We ran MACE-MPA-0+D3(BJ) calculations in MACE for 7 crystals that contain tellurium. The table shows the resulting shear modulus and density.

```
crystal      structure  shear modulus (GPa)  density (g/cm³)
AlGaIn2Te4        P3m1                12.06            5.327
BiSb3Te4Se2         Cm                17.81            6.769
BiSbTe2Se       P2_1/m                17.75            7.092
Al3InHg2Te8         C2                16.14            5.817
SiGeBi2Te6        P31m                15.57            6.651
Cd6Te5Se            Cm                10.76            5.660
Bi2Te3            R-3m                18.29            7.849
```

- The density spans from 5.327 g/cm³ for AlGaIn2Te4 to 7.849 g/cm³ for Bi2Te3.
- Crystals with a higher shear modulus tend to have a higher density as well.
- Compare AlGaIn2Te4 (shear modulus 12.06 GPa, density 5.327 g/cm³) with Cd6Te5Se (shear modulus 10.76 GPa, density 5.660 g/cm³). AlGaIn2Te4 has the higher shear modulus, yet the lower density.
- Of the crystals listed, 4 contain bismuth. Their density averages 7.090 g/cm³, against 5.601 g/cm³ for the others.

Keep in mind that some of these crystals exist only on paper. Calculations like these cannot tell whether all of them can be made.